# Table of bulk modulus, volume per atom, shear modulus and Poisson's ratio for crystals of space group Cmcm

Calculated values of bulk modulus, volume per atom, shear modulus and Poisson's ratio for 6 crystals of space group Cmcm follow. Method: rigid-ion Morse, program: LAMMPS.

```
crystal    bulk modulus (GPa)  volume per atom (Å³)  shear modulus (GPa)  Poisson's ratio
BaSr2O3                 65.27                  18.4                   33             0.28
Li4SiO4                119.99                   9.2                   44             0.34
MgZr2O5                161.63                  13.8                   69             0.31
BaCaZr2O6              165.83                  14.0                   92             0.27
Al2SnO5                190.00                  10.8                   85             0.31
ZnGe2O5                191.37                  10.6                   90             0.30
```

The volume per atom ranges from 9.2 Å³ for Li4SiO4 to 18.4 Å³ for BaSr2O3. Crystals with a larger volume per atom mostly have a lower Poisson's ratio. Counterexample: MgZr2O5, volume per atom 13.8 Å³, Poisson's ratio 0.31, against ZnGe2O5, volume per atom 10.6 Å³, Poisson's ratio 0.30. The volume per atom is larger for MgZr2O5, the Poisson's ratio higher.